## Calculated maximum atomic spin moments for crystals of four elements

Below are maximum atomic spin moments for 16 crystals of four elements. They come from calculations with r2SCAN, carried out in VASP 6.6.1. These calculations start from structures relaxed earlier with PBE+U. The mean atomic mass column comes from the formulas, not from the calculations.

| crystal | max. spin moment of an atom (μB) | mean atomic mass (u) |
|---|---|---|
| LiV3O2F6 (P2_1/c) | 1.9 | 25.48 |
| K2Ta6VO18 (C2/m) | 0.9 | 55.66 |
| Mn4Cu3BiO12 (Im-3) | 3.4 | 40.57 |
| La2Mn3Ag2O10 (I4/mmm) | 3.0 | 48.14 |
| RbMn2InF10 (Pmma) | 3.9 | 35.72 |
| K2NaNi2O4 (C2/c) | 0.6 | 31.40 |
| NaV2BiO6 (P1) | 0.9 | 42.98 |
| MnZn3InO6 (Cm) | 3.6 | 41.99 |
| FeCo3Cu3O8 (R-3m) | 4.1 | 36.75 |
| VCuOF4 (P2_1/c) | 0.9 | 29.50 |
| Sr3HfCr2O9 (C2/m) | 2.0 | 45.96 |
| SrMnBiO4 (C2) | 3.8 | 59.36 |
| MgCr8Fe3O16 (P-4m2) | 3.6 | 30.85 |
| Cs3KV2F12 (P-4m2) | 1.0 | 42.65 |
| Sr2NiSn3O9 (Fmm2) | 1.7 | 48.94 |
| SrMn4Co3O12 (Im-3) | 3.5 | 33.81 |

In this table I see no clear relation between maximum atomic spin moment and mean atomic mass. Of all entries, FeCo3Cu3O8 shows the largest maximum atomic spin moment (4.1 μB) and K2NaNi2O4 the smallest (0.6 μB). Among the 3 crystals that contain potassium, the mean maximum atomic spin moment is 0.8 μB, compared with 2.8 μB for the remaining ones.